### Crystals of space group P4/nmm that contain nitrogen: band gaps

The table lists the band gaps of 9 crystals of space group P4/nmm that contain nitrogen, calculated with vdW-DF in SIESTA. Before these calculations, the structures had been relaxed with r2SCAN. Unlike the other columns, the mean atomic mass follows directly from the formula.

```
crystal	mean atomic mass (u)	band gap (eV)
HfPbN2	103.4	0.87
RuWN	99.6	0.00
TaRuN	98.7	0.00
ZrPbN2	81.6	0.86
TiPbN2	70.8	0.23
RuMoN	70.3	0.00
NbRuN	69.3	0.00
YScN2	40.5	0.17
ScAlN2	25.0	0.35
```

Sorting the table by mean atomic mass leaves the band gap without a clear pattern.